### Computed values of density and volume per atom for crystals that contain tellurium

Below are 7 crystals that contain tellurium with their density and volume per atom. All values are calculated, with PET-OMAD-S+D3(BJ) in UPET 0.3.1.

| crystal | density (g/cm³) | volume per atom (Å³) |
|---|---|---|
| Mo2TeSe3 (P3m1) | 7.8 | 19.63 |
| MoTeS (R3m) | 7.4 | 19.17 |
| MoTeS (P-3m1) | 7.3 | 19.40 |
| Sb2Te2Se (R-3m) | 6.8 | 28.01 |
| GaCuTeS (R3m) | 5.7 | 21.35 |
| Cd2TeS (P-4m2) | 5.7 | 28.22 |
| CrTeO6 (Pm) | 4.0 | 14.44 |

In this table the largest volume per atom belongs to Cd2TeS, with 28.22 Å³, and the smallest volume per atom to CrTeO6, with 14.44 Å³. In these data the volume per atom shows no clear dependence on the density. For reference, density equals mean atomic mass divided by volume per atom. If the mass is given in u and the volume in Å³, a factor of 1.6605 converts the result to g/cm³.